Calculated minimum direct gap, density and volume per atom of crystals that contain tellurium

Calculations with AM05, carried out in Quantum ESPRESSO 7.5, provide the minimum direct gap, density and volume per atom of the 9 crystals that contain tellurium listed in the table below.

```
crystal   structure  minimum direct gap (eV)  density (g/cm³)  volume per atom (Å³)
K3TeF         Pm-3m                      2.5              3.0                  29.2
Mg2TeS          R3m                      1.5              3.1                  27.9
Rb3TeF        Pm-3m                      2.1              3.9                  34.1
Ca4TeSe3      Pm-3m                      1.8              4.0                  27.0
Cs3TeF        Pm-3m                      2.2              4.5                  39.9
Zn2TeS          R3m                      0.3              5.1                  23.6
BaTe      rock salt                      1.9              5.1                  42.8
MgHgTe2       I-42d                      0.8              5.8                  34.5
MgHgTeSe        R3m                      0.3              5.8                  30.9
```

As a general tendency, rather than a rule, the crystals with a higher density are those with a smaller minimum direct gap. Cs3TeF departs from this tendency: its density is higher than that of Mg2TeS (4.5 g/cm³ against 3.1 g/cm³), yet its minimum direct gap is larger (2.2 eV against 1.5 eV). In the sequence K3TeF 2.5 eV, Rb3TeF 2.1 eV, Cs3TeF 2.2 eV, where only one element changes down a group, the minimum direct gap rises at some steps and falls at others. Separating the 3 crystals that contain fluorine from the remainder gives mean values of the minimum direct gap of 2.3 eV and 1.1 eV, respectively.